Each of the 13 point defects in crystals that contain antimony in the table was calculated with CHGNet 0.3.0 in the chgnet package, and the columns give the change in volume per atom and distance to the site's neighbours that came out.

```
crystal     crystal structure                                           defect  change in volume (%)  mean distance to neighbours (Å)
Ga5Sb2As2P               Imm2                                           20% Pb                  6.15                             2.98
PtSb2                    Pa-3                                         12.5% Bi                  1.51                             2.86
In6Sb5P                 P-3m1                                         6.67% Sn                  1.15                             3.14
AlGa4InSb6               P3m1                       Hg-doped, cell of 36 atoms                  0.68                             2.82
SrCu2Sb2               P4/nmm                                         12.5% Bi                  0.63                             2.85
InSb              zinc blende                                         6.25% Gd                  0.55                             3.01
Ga5Sb4P                   R3m                                           20% Ge                  0.34                             2.67
GaSb              zinc blende                                         12.5% Ge                 -0.06                             2.67
Ga3In2Sb5                  C2                       Si-doped, cell of 30 atoms                 -0.38                             2.63
Li2TaSbO6                  R3                       Mo-doped, cell of 40 atoms                 -0.43                             2.00
Al3Sb2As                 P3m1                       Se-doped, cell of 36 atoms                 -0.92                             2.65
In4Sb2AsP                  Cm  12.5% Si, +3% biaxial strain in the (001) plane                 -1.65                             2.56
Na2AgSb                  Cmcm                                           25% Ge                 -3.80                             2.61
```

Crystals with a larger change in volume per atom tend to have a larger distance to the site's neighbours as well, though this is not a strict rule. An example that breaks the trend is Ga5Sb2As2P with 20% Pb, which has a larger change in volume per atom than In6Sb5P with 6.67% Sn (6.15 % and 1.15 %) but a distance to the site's neighbours that is smaller (2.98 Å and 3.14 Å). A further exception is PtSb2 with 12.5% Bi compared with InSb with 6.25% Gd: PtSb2 with 12.5% Bi has the larger change in volume per atom (1.51 % against 0.55 %), yet its distance to the site's neighbours is smaller (2.86 Å against 3.01 Å).